**Films that contain cobalt: work function, density of states near the Fermi level and surface energy**

The following table brings together 12 films that contain cobalt, with work function, density of states near the Fermi level and surface energy for each, as calculated with PBEsol in the program VASP.

| crystal | crystal structure | film | work function (eV) | DOS within 0.2 eV of the Fermi level (states/eV per atom) | surface energy (J/m²) |
|---|---|---|---|---|---|
| Co2Cu3(001) | Immm | 6.3 Å | 4.466 | 1.421 | 3.2 |
| Mn2Fe2Co(100) | C2/m | 5.7 Å | 4.171 | 1.380 | 3.3 |
| CoNi2(100) | C2/m | 18.0 Å | 5.212 | 1.313 | 2.5 |
| Co2Ru(100) | C2/m | 9.0 Å | 4.616 | 1.284 | 3.0 |
| Co4Ni(001) | Immm | 12.2 Å | 4.479 | 1.192 | 3.0 |
| FeCo3(001) | P2/m | 8.1 Å | 5.183 | 1.090 | 2.5 |
| Co2Si(001) | Pnma | 13.9 Å | 4.740 | 0.986 | 2.6 |
| AlFe2Co(110) | P4/mmm | 3.9 Å | 4.638 | 0.976 | 2.3 |
| HfGaCo(10-10) | P-62m | 11.9 Å | 4.169 | 0.737 | 2.4 |
| Al2CoPt(010) | Pmc2_1 | 15.5 Å | 4.888 | 0.710 | 2.2 |
| CoCuTe4(001) | P2_1/c | 6.3 Å | 4.650 | 0.603 | 0.5 |
| Al3CoCu(11-20) | P3m1 | 8.1 Å | 4.667 | 0.475 | 1.8 |

As a rule, crystals with a higher density of states near the Fermi level here also have a higher surface energy, though the pattern is not without exceptions. CoNi2(100) and Co4Ni(001) go against the tendency: CoNi2(100) has the higher density of states near the Fermi level of the two (1.313 states/eV per atom against 1.192 states/eV per atom), while its surface energy is lower (2.5 J/m² against 3.0 J/m²). The density of states near the Fermi level spans a range from 0.475 states/eV per atom for Al3CoCu(11-20) up to 1.421 states/eV per atom for Co2Cu3(001).